**Minimum direct gaps across crystals that contain phosphorus**

For 12 crystals that contain phosphorus, the table gives minimum direct gaps. Everything in it was computed with SCAN in VASP. The structures themselves come from an earlier relaxation with PBE, not with the method used here. The mean atomic mass doesn't come out of the calculations at all. It is fixed by the formula.

\begin{tabular}{lrrr}
\hline
crystal & structure & minimum direct gap (eV) & mean atomic mass (u) \\
\hline
BP & zinc blende & 3.78 & 20.9 \\
GaPO4 & C222\_1 & 4.92 & 27.4 \\
Al3AsP2 & P3m1 & 2.23 & 36.3 \\
Al2AsP & R3m & 2.59 & 40.0 \\
Al2GaInP4 & Cm & 1.91 & 45.3 \\
Al4Sb2AsP & R3m & 0.73 & 57.2 \\
AlGa2As2P & Imm2 & 1.24 & 57.9 \\
Al2InAs2P & Imm2 & 1.73 & 58.3 \\
Cd2P3Cl & C2/c & 1.88 & 58.9 \\
Ca4BiPO & I4mm & 1.49 & 59.5 \\
AlIn3P4 & Amm2 & 1.32 & 61.9 \\
GaInAsP & Pmm2 & 0.33 & 72.6 \\
\hline
\end{tabular}

Broadly, the crystals with a larger minimum direct gap are the ones with a lower mean atomic mass, though there are exceptions. It doesn't hold for Cd2P3Cl and Al4Sb2AsP. With 1.88 eV against 0.73 eV, Cd2P3Cl has the larger minimum direct gap of the two, yet its mean atomic mass (58.9 u) is higher than that of Al4Sb2AsP (57.2 u). The minimum direct gap ranges from 0.33 eV for GaInAsP up to 4.92 eV for GaPO4.